# Results for crystals of space group R3m: net spin moment per atom and volume per atom

Here you find 11 crystals of space group R3m. For each of them, the net spin moment per atom and volume per atom were calculated with LDA in SIESTA 5.4.2, and the table shows the results.

| crystal | net moment per atom (μB) | volume per atom (Å³) |
|---|---|---|
| Hf2Ti2N3 | 0.0 | 11.51 |
| Ti2Si3Sn2C3 | 0.1 | 14.91 |
| ZnCoTe2 | 0.2 | 23.72 |
| CdCoSe2 | 0.4 | 22.25 |
| MnNiAs2O6 | 0.5 | 11.26 |
| MnAsO3 | 0.8 | 11.93 |
| ZnFeTe2 | 0.9 | 25.70 |
| CrCdSe2 | 1.0 | 25.05 |
| CrCdTe2 | 1.0 | 30.67 |
| CrCdS2 | 1.0 | 21.41 |
| MnZnTe2 | 1.2 | 27.89 |

The largest net spin moment per atom in the table belongs to MnZnTe2 and the smallest net spin moment per atom to Hf2Ti2N3. Crystals with a larger net spin moment per atom tend to have a larger volume per atom as well. Not every pair fits. Take MnNiAs2O6 (net spin moment per atom 0.5 μB, volume per atom 11.26 Å³) and Ti2Si3Sn2C3 (net spin moment per atom 0.1 μB, volume per atom 14.91 Å³): MnNiAs2O6 has the larger net spin moment per atom, yet its volume per atom is smaller.

Keep in mind that LDA usually underestimates volumes a little, so the densities come out slightly high.